Point defects in crystals that contain silicon compared by maximum gap near the Fermi level and maximum atomic spin moment

For 9 point defects in crystals that contain silicon we give the maximum gap near the Fermi level and maximum atomic spin moment. All values were computed with WC using GPAW. The geometries used here come from relaxations with r2SCAN.

```
crystal    crystal structure                                      defect  max. gap near the Fermi level (eV)  max. spin moment of an atom (μB)
CdSiAs2                I-42d                  Ge-doped, cell of 32 atoms                               0.320                              0.10
SiN2                    Pa-3                  Sb-doped, cell of 24 atoms                               2.693                              0.20
Si5GeN8                   Pm                                     12.5% C                               2.608                              0.22
Al2SiO5                  P-1                  Cd-doped, cell of 32 atoms                               4.515                              0.23
Cs2SiF6                Fm-3m           Cu interstitial, cell of 37 atoms                               2.323                              0.26
YTaSi2O8                 I-4  Si vacancy (site 1 of 2), cell of 23 atoms                               2.572                              0.43
BaTiSi3O9              P-6c2           Li interstitial, cell of 29 atoms                               3.503                              0.66
TiSiO4                 F-43m                   V-doped, cell of 24 atoms                               2.788                              0.72
SiC              zinc blende                   V-doped, cell of 54 atoms                               1.277                              0.81
```

The maximum atomic spin moment and the maximum gap near the Fermi level appear unrelated for these crystals. The 4 crystals that contain oxygen have a mean maximum gap near the Fermi level of 3.345 eV. The others average 1.844 eV. At 4.515 eV, the maximum gap near the Fermi level of Cd-doped Al2SiO5 is the largest in the table. That of Ge-doped CdSiAs2, 0.320 eV, is the smallest.